The table lists lattice parameter a and density for 7 crystals of the Cu3Au type that contain chromium, calculated with PBE in VASP. The mean atomic mass in the table comes from the formula of each crystal rather than from the calculations.

| crystal | a (Å) | mean atomic mass (u) | density (g/cm³) |
|---|---|---|---|
| CrW3 | 3.956 | 150.88 | 16.18 |
| Ta3Cr | 4.138 | 148.71 | 13.94 |
| CrRu3 | 3.769 | 88.80 | 11.01 |
| CrMo3 | 3.927 | 84.96 | 9.32 |
| CsCr3 | 4.801 | 72.22 | 4.33 |
| Cr3Cd | 3.789 | 67.10 | 8.19 |
| Cr3Co | 3.563 | 53.73 | 7.89 |

- Among these crystals, CrW3 has the highest density, 16.18 g/cm³, and CsCr3 has the lowest, 4.33 g/cm³.
- On the whole, mean atomic mass and density rise together in this table: where the mean atomic mass is higher, the density is mostly higher too.
- The tendency does not hold for CsCr3 and Cr3Cd. Although the mean atomic mass of CsCr3 is higher (72.22 u compared with 67.10 u), its density of 4.33 g/cm³ is lower than the 8.19 g/cm³ of Cr3Cd.
- Each atom in CsCr3 occupies more volume than in Cr3Cd, 27.7 Å³ against 13.6 Å³. Since density is the mean atomic mass divided by this volume, the larger volume makes CsCr3 the less dense of the two despite its heavier atoms.